Results: density of states near the Fermi level and Fermi velocity of crystals with the rock-salt structure

For 10 crystals with the rock-salt structure, the density of states near the Fermi level and Fermi velocity were computed with MS2 using GPAW, and the results are collected in the following table. These calculations start from structures relaxed with a different method, r2SCAN. The column of mean atomic mass is given for reference and follows from the formula alone.

```
crystal  DOS within 0.2 eV of the Fermi level (states/eV per atom)  mean Fermi velocity (×10⁵ m/s)  mean atomic mass (u)
CoO                                                           2.19                             1.2                    37
NbC                                                           0.36                             8.3                    52
NbP                                                           0.74                             6.8                    62
SnC                                                           0.40                             6.7                    65
SiSn                                                          0.53                            12.7                    73
InAs                                                          0.56                             8.3                    95
GaSb                                                          0.56                            11.8                    96
CdTe                                                          0.40                             5.4                   120
TlSe                                                          0.55                             7.8                   142
HgTe                                                          0.58                             7.9                   164
```

Within this set, the Fermi velocity cannot be inferred from the mean atomic mass in any clear way. The lowest Fermi velocity was calculated for CoO, 1.2 ×10⁵ m/s, whereas SiSn reaches the highest Fermi velocity in the set, 12.7 ×10⁵ m/s.